This table covers 13 films with (001) faces that contain tellurium. Their work function, density of states near the Fermi level and surface energy come from PBEsol calculations run in GPAW 26.7.0.

| crystal | crystal structure | film | work function (eV) | DOS within 0.2 eV of the Fermi level (states/eV per atom) | surface energy (J/m²) |
|---|---|---|---|---|---|
| SbTe2I(001) | Pmma | 11.3 Å | 5.01 | 0.2 | 0.17 |
| CrGeTe2(001) | Pnnm | 8.1 Å | 4.35 | 0.3 | 0.50 |
| MgNiTe4(001) | P2_1/c | 6.7 Å | 4.82 | 0.3 | 0.26 |
| TaTeS(001) | I-4m2 | 15.7 Å | 4.75 | 0.5 | 0.43 |
| LaTe(001) | rock salt | 6.4 Å | 3.22 | 0.5 | 0.42 |
| ReTe2(001) | Pa-3 | 9.8 Å | 4.57 | 0.6 | 0.68 |
| TeSe(001) | P4/mmm | 9.4 Å | 4.39 | 0.6 | 0.20 |
| FeTe2(001) | Pnnm | 9.6 Å | 4.67 | 0.6 | 1.12 |
| Rh3Te4(001) | C2/m | 11.8 Å | 4.76 | 0.7 | 1.15 |
| CoCuTe4(001) | P2_1/c | 9.5 Å | 4.62 | 0.7 | 0.54 |
| Nb5Te4(001) | I4/m | 5.5 Å | 4.14 | 0.7 | 1.24 |
| MnTe2(001) | Pa-3 | 12.6 Å | 4.50 | 0.9 | 0.62 |
| RhTe2(001) | Pa-3 | 6.4 Å | 4.62 | 0.9 | 0.65 |

Crystals with a higher surface energy mostly have a higher density of states near the Fermi level as well. Compare CrGeTe2(001) with TeSe(001): the surface energy is 0.50 J/m² against 0.20 J/m², while the density of states near the Fermi level is 0.3 states/eV per atom against 0.6 states/eV per atom, so CrGeTe2(001) has the lower density of states near the Fermi level despite the higher surface energy. Another case runs against the trend. ReTe2(001) has a higher surface energy than CoCuTe4(001), 0.68 J/m² against 0.54 J/m², but its density of states near the Fermi level of 0.6 states/eV per atom is lower than the 0.7 states/eV per atom of CoCuTe4(001). Nb5Te4(001) has the highest surface energy, 1.24 J/m², while SbTe2I(001) has the lowest, 0.17 J/m².